**Calculated lattice parameter b and lattice parameter a of crystals of space group Pmmm**

The table below lists the lattice parameter b and lattice parameter a of 6 crystals of space group Pmmm, calculated at the GFN1-xTB level with tblite.

| crystal | b (Å) | a (Å) |
|---|---|---|
| Al2AsP | 5.0999 | 3.63 |
| Ti2CN | 4.2270 | 3.00 |
| HfTi3C2N2 | 4.2205 | 3.10 |
| Ti4CN3 | 4.2059 | 2.98 |
| Ti3MoN4 | 4.1446 | 2.98 |
| V4CN3 | 4.0683 | 2.87 |

The lattice parameter a and the lattice parameter b tend to increase together, so that crystals whose lattice parameter a is larger mostly show a larger lattice parameter b. For HfTi3C2N2 and Ti2CN the tendency does not hold. With 3.10 Å, the lattice parameter a of HfTi3C2N2 is larger than the 3.00 Å of Ti2CN, yet its lattice parameter b, 4.2205 Å, is smaller than 4.2270 Å. The lattice parameter a is largest for Al2AsP (3.63 Å) and smallest for V4CN3 (2.87 Å).